The table below lists the basal-plane product of resistivity and mean free path, mean nearest-neighbour distance and basal-plane Drude plasma energy of 16 crystals that contain zirconium. I calculated all values with PBEsol in Quantum ESPRESSO.

```
crystal,structure,basal-plane product of resistivity and mean free path (×10⁻¹⁶ Ω m²),mean nearest-neighbour distance (Å),basal-plane Drude plasma energy (eV)
ZrHfTiN3,I4mm,6.356,2.17,7.980
ZrTiN2,P4/mmm,6.364,2.20,7.842
Zr2TiAl,P4/mmm,7.769,2.99,4.979
ZrHf2CN2,P-3m1,8.473,2.28,7.417
ZrHf2CN2,P3m1,8.678,2.25,7.181
ZrHfAlN3,I4mm,9.697,2.11,6.610
ZrHfCN,R3m,10.355,2.28,6.659
ZrTiVC2,R3m,11.187,2.11,3.822
ZrNbC2,R-3m,11.452,2.26,5.408
Zr2VCN2,P3m1,11.478,2.19,4.478
ZrVN,P4/nmm,12.032,2.09,5.001
ZrTiN2,R3m,13.068,2.01,4.312
ZrGa3,I4/mmm,14.728,2.73,5.251
ZrVWC2,R3m,14.925,2.12,4.185
ZrHfSiN3,I4mm,15.026,2.01,5.167
ZrTiN2,P-6m2,22.840,2.17,3.480
```

I find the largest basal-plane product of resistivity and mean free path for ZrTiN2 (P-6m2), 22.840 ×10⁻¹⁶ Ω m², and the smallest for ZrHfTiN3, 6.356 ×10⁻¹⁶ Ω m². A higher basal-plane Drude plasma energy usually goes with a smaller basal-plane product of resistivity and mean free path here. ZrHfSiN3 and ZrTiVC2 go against this: with 5.167 eV against 3.822 eV, ZrHfSiN3 has the higher basal-plane Drude plasma energy, while its basal-plane product of resistivity and mean free path (15.026 ×10⁻¹⁶ Ω m²) is larger than that of ZrTiVC2 (11.187 ×10⁻¹⁶ Ω m²).